Computed net spin moments per atom across crystals of three elements

Below are 12 crystals of three elements with their net spin moments per atom, as calculated using CP2K 2026.2 with LDA. Structures used here had been relaxed beforehand with PBEsol. No calculation is behind the mean atomic mass. It is fixed by the formula.

```
crystal   structure  net moment per atom (μB)  mean atomic mass (u)
MnFeNi2        Pmmm                     1.383                  57.0
MnCdTe2         R3m                     1.250                 105.6
AlFe3H        Pm-3m                     1.230                  39.1
Ca3MnO4      P4/mmm                     0.625                  29.9
Ni2SiO4      spinel                     0.571                  29.9
Y2Mn2O7       Fd-3m                     0.545                  36.3
Zr4Cr3N7       C2/m                     0.527                  44.2
Fe3NiB4        Imm2                     0.441                  33.7
NiAs2O4    P4_2/mbc                     0.286                  38.9
TiIn3O6          R3                     0.048                  48.8
Al4CoNi3      Im-3m                     0.000                  42.9
KMnAs        P4/nmm                     0.000                  56.3
```

In this set, knowing the net spin moment per atom of a crystal says little about its mean atomic mass. Averaged over the 3 crystals that contain iron, the net spin moment per atom is 1.018 μB, against 0.428 μB for the rest. MnCdTe2 and AlFe3H have nearly the same net spin moment per atom (1.250 μB and 1.230 μB) but clearly different mean atomic masses (105.6 u and 39.1 u).